# Volume per atom, band gap, formation energy and density of crystals of space group I4mm that contain oxygen, calculated values

Here are the volume per atom, band gap, formation energy and density of 11 crystals of space group I4mm that contain oxygen. None of these values is taken from experiment: each comes from my own PBEsol calculation in VASP.

\begin{tabular}{lrrrr}
\hline
crystal & volume per atom (Å³) & band gap (eV) & formation energy (eV/atom) & density (g/cm³) \\
\hline
ScInNiO4 & 10.832 & 0.000 & -1.71 & 6.19 \\
CaHfCuO4 & 11.331 & 0.000 & -2.53 & 7.25 \\
LaScNiO4 & 11.616 & 0.000 & -2.54 & 6.26 \\
SrHfCuO4 & 12.143 & 0.000 & -2.48 & 7.69 \\
K2TaNbO6 & 12.728 & 1.780 & -2.70 & 5.85 \\
TiNbSn2O6 & 12.908 & 0.000 & -2.21 & 6.10 \\
Sr3NbAlO7 & 13.001 & 0.159 & -3.04 & 5.27 \\
BaHfCuO4 & 13.146 & 0.000 & -2.38 & 8.00 \\
BaCuSnO4 & 13.566 & 0.000 & -1.48 & 6.71 \\
ReW3O12 & 13.740 & 0.000 & -2.06 & 7.02 \\
SnPbSeO2 & 17.480 & 0.000 & -0.95 & 8.30 \\
\hline
\end{tabular}

Crystals with a higher density mostly have a smaller band gap. Not every pair follows this. For K2TaNbO6 the density is 5.85 g/cm³ and for Sr3NbAlO7 it is 5.27 g/cm³, so K2TaNbO6 has the higher density, yet the band gap of K2TaNbO6, 1.780 eV, is larger than that of Sr3NbAlO7, 0.159 eV. The mean density is 5.74 g/cm³ among the 3 crystals that contain niobium and 7.18 g/cm³ among the others. In the series CaHfCuO4 7.25 g/cm³, SrHfCuO4 7.69 g/cm³, BaHfCuO4 8.00 g/cm³, one element moves down its group and the density increases every time.